Results for films with (110) faces that contain boron: work function and surface energy

This table gives the work function and surface energy of 9 films with (110) faces that contain boron. All values were calculated with PBEsol using VASP 6.6.1.

```
crystal,crystal structure,film,work function (eV),surface energy (J/m²)
CrB4(110),Immm,9.7 Å,5.34,2.66
ZnAlIr4B4(110),C2/m,8.5 Å,4.90,2.66
Fe2CoNiB2(110),Fmm2,3.6 Å,4.55,2.79
FeNi3B2(110),Fmm2,5.4 Å,4.73,2.80
BAs(110),zinc blende,5.1 Å,5.51,1.71
CrB(110),I4_1/amd,4.1 Å,5.15,3.34
HfVB2(110),Pmn2_1,8.2 Å,4.11,3.44
FeNiB(110),Fmmm,5.3 Å,4.65,2.77
FeNiB2(110),Amm2,6.2 Å,5.37,2.34
```

HfVB2(110) has the highest surface energy in the table, at 3.44 J/m², while the lowest surface energy, 1.71 J/m², belongs to BAs(110). Looking at the work functions and surface energies together, a larger work function is mostly accompanied by a lower surface energy. The tendency does not hold for CrB(110) and FeNiB(110). The work function of CrB(110) is larger (5.15 eV, against 4.65 eV for FeNiB(110)). Its surface energy is higher (3.34 J/m², against 2.77 J/m²).